Crystals that contain iron compared by maximum zone-centre phonon frequency without LO shift and density

Take 11 crystals that contain iron. Their maximum zone-centre phonon frequency without LO shift and density, as listed below, were obtained from SevenNet-l3i5 calculations in SevenNet 0.13.0.

| crystal | max. phonon at Γ, no LO shift (cm⁻¹) | density (g/cm³) |
|---|---|---|
| MnFe2Si (Heusler) | 350.02 | 7.413 |
| MnFe2 (CdI2 type) | 243.97 | 8.203 |
| VFeNiGe (F-43m) | 220.01 | 8.296 |
| Mn2FeSn (Ama2) | 260.90 | 8.444 |
| FeCo (WC type) | 279.15 | 8.634 |
| FeCoNi6 (P4/mmm) | 289.22 | 8.879 |
| TaFePb4O8 (Cmmm) | 776.40 | 9.470 |
| Fe7Pd6Pt (P4/mmm) | 325.94 | 10.329 |
| FeCo6Pt (P4/mmm) | 260.38 | 10.841 |
| FeCo2Pt (P2/m) | 253.58 | 12.130 |
| MnFe2Pd5Pt4 (Pmmm) | 230.42 | 13.726 |

Sorting by maximum zone-centre phonon frequency without LO shift does not sort the density. The two look unrelated in this set of crystals. MnFe2Pd5Pt4 has the highest density here, 13.726 g/cm³. MnFe2Si has the lowest, 7.413 g/cm³. 4 of the crystals contain platinum. Their average density comes to 11.757 g/cm³. The other crystals average 8.477 g/cm³.